Computed values of distance to the site's neighbours and density of states near the Fermi level for point defects in crystals that contain magnesium

This table holds calculated distance to the site's neighbours and density of states near the Fermi level for 9 point defects in crystals that contain magnesium. I ran the calculations in VASP 6.6.1 at the PBEsol level.

```
crystal	crystal structure	defect	mean distance to neighbours (Å)	DOS within 0.4 eV of the Fermi level (states/eV per atom)
Mg3Bi	Cu3Au type	25% Cd	3.1149	0.414
Mg6SnAs	Amm2	16.7% Ag	3.0693	0.331
MgAl	P2/m	5.56% Li	3.0646	0.415
MgZrSb2	R-3m	Sn-doped, cell of 28 atoms	2.9472	0.489
MgCuAs	P4/nmm	Te-doped, cell of 24 atoms	2.8609	0.140
LiMgPtSn	F-43m	Ti-doped, cell of 32 atoms	2.7259	0.261
Mg2CdSnSe4	P4/mmm	Al-doped, cell of 32 atoms	2.6496	0.110
BaMg4Si3	P4/mmm	8.33% Ge	2.4670	0.189
MgNiH2	P4/mmm	25% Zn, +1% biaxial strain in the (001) plane	1.8768	0.178
```

The distance to the site's neighbours tends to grow with the density of states near the Fermi level, with some exceptions. One deviation concerns Sn-doped MgZrSb2 and Mg3Bi with 25% Cd: with 0.489 states/eV per atom against 0.414 states/eV per atom, Sn-doped MgZrSb2 has the higher density of states near the Fermi level, yet its distance to the site's neighbours, 2.9472 Å, is smaller than the 3.1149 Å of Mg3Bi with 25% Cd. Compared with Te-doped MgCuAs, BaMg4Si3 with 8.33% Ge is also out of line. Its density of states near the Fermi level is higher (0.189 states/eV per atom against 0.140 states/eV per atom), whereas its distance to the site's neighbours is smaller (2.4670 Å against 2.8609 Å).